### Computed effective hole mass, effective electron mass and minimum direct gap of crystals of four elements

This page collects the effective hole mass, effective electron mass and minimum direct gap of 16 crystals of four elements, as calculated with TASK in VASP. Structures were not relaxed in these runs but taken from a prior relaxation with r2SCAN. Unlike the other columns, the mean atomic mass comes straight from the formula rather than from the calculations.

| crystal | structure | hole mass (mₑ) | electron mass (mₑ) | minimum direct gap (eV) | mean atomic mass (u) |
|---|---|---|---|---|---|
| Mg2AlAuTe4 | I-42m | 0.63 | 0.20 | 2.35 | 98 |
| AlGa2InSb4 | P3m1 | 0.12 | 0.06 | 0.58 | 96 |
| AlHgSbS | R3m | 0.22 | 0.13 | 0.49 | 95 |
| Zn3Hg3Se2S4 | P3m1 | 0.39 | 0.14 | 1.27 | 90 |
| AlGa3Sb3P | Pmm2 | 0.15 | 0.17 | 0.91 | 79 |
| AlGa4In3As8 | Pm | 0.18 | 0.07 | 0.84 | 78 |
| MgSiSbAs | I2_12_12_1 | 0.27 | 0.26 | 1.65 | 62 |
| ZnAlSbS | R3m | 0.26 | 0.23 | 0.99 | 62 |
| ZrHf2GeO8 | C2/m | 2.05 | 0.68 | 3.84 | 54 |
| AlGa4In3N8 | Pm | 0.50 | 0.17 | 1.73 | 48 |
| ZnGa2SnN4 | I-42m | 0.35 | 0.15 | 1.61 | 47 |
| Cu4SiGeS6 | P1 | 0.65 | 0.36 | 1.11 | 46 |
| Sc2AlIn2N5 | R3m | 0.57 | 0.49 | 2.43 | 42 |
| MgGaInO4 | Imma | 1.42 | 0.33 | 4.16 | 39 |
| BaZrAl2O6 | P4/mmm | 1.87 | 0.73 | 3.03 | 38 |
| SrGaBO4 | Pnma | 1.97 | 0.47 | 6.02 | 33 |

In this set, AlGa2InSb4 has the smallest effective electron mass, at 0.06 mₑ, and BaZrAl2O6 the largest effective electron mass, at 0.73 mₑ. On the whole, crystals with a larger effective electron mass also have a larger effective hole mass, though the trend is not strict. One exception is MgSiSbAs against AlGa4In3N8: MgSiSbAs has the larger effective electron mass (0.26 mₑ against 0.17 mₑ), yet its effective hole mass is smaller, at 0.27 mₑ compared with 0.50 mₑ. The 4 crystals that contain oxygen have a mean effective electron mass of 0.55 mₑ, compared with 0.20 mₑ for the rest.